# The volume per atom, net spin moment per atom and density of crystals of three elements from calculation

We calculated the volume per atom, net spin moment per atom and density of 11 crystals of three elements with r2SCAN in VASP. The table collects the results.

```
crystal   structure  volume per atom (Å³)  net moment per atom (μB)  density (g/cm³)
MgCoO2         R-3m                  9.35                      0.75             5.12
Sr3Mn2O5       Immm                 14.28                      0.69             5.27
HfTiCl6       Fm-3m                 29.98                      0.25             3.04
CrSbO4         Cmcm                 12.21                      0.50             5.39
Al4Co2Pt         Cm                 13.10                      0.25             7.62
TiTaO4       I4_1md                 11.38                      0.17             7.12
AlMo4S8       F-43m                 17.98                      0.08             4.74
Nb2Co3Ru   P6_3/mmc                 13.49                      0.75             9.51
BaNi4O8        R-3m                 13.59                      0.14             4.70
Mn2Ni5Pt     P4/mmm                 11.90                      1.37            10.44
SmGa3Pt       I-4m2                 19.16                      1.16             9.61
```

A higher density mostly goes with a larger net spin moment per atom. Against this tendency, Al4Co2Pt has a higher density than MgCoO2 (7.62 g/cm³ and 5.12 g/cm³) and still a smaller net spin moment per atom (0.25 μB and 0.75 μB).

Among these crystals, Mn2Ni5Pt has the largest net spin moment per atom, at 1.37 μB, and AlMo4S8 the smallest net spin moment per atom, at 0.08 μB. For the 3 crystals that contain platinum, the mean net spin moment per atom is 0.93 μB, compared with 0.42 μB for the rest.